Calculations with LDA in VASP gave the mean nearest-neighbour distance and band gap of 7 crystals of space group Pmm2 that contain indium, which are collected in the table.

```
crystal   mean nearest-neighbour distance (Å)  band gap (eV)
Al3InN4                                 1.910          2.119
Al3InP4                                 2.373          1.362
Al3InAs4                                2.461          1.219
Al3InSb4                                2.668          0.888
La2Al3In                                2.859          0.000
InAg2Sb                                 2.866          0.000
In4As3N                                 2.382          0.000
```

In general, the mean nearest-neighbour distance is smaller where the band gap is larger. An exception is found in Al3InSb4 and In4As3N: the band gap of Al3InSb4 is larger (0.888 eV against 0.000 eV), but its mean nearest-neighbour distance of 2.668 Å is larger than the 2.382 Å of In4As3N.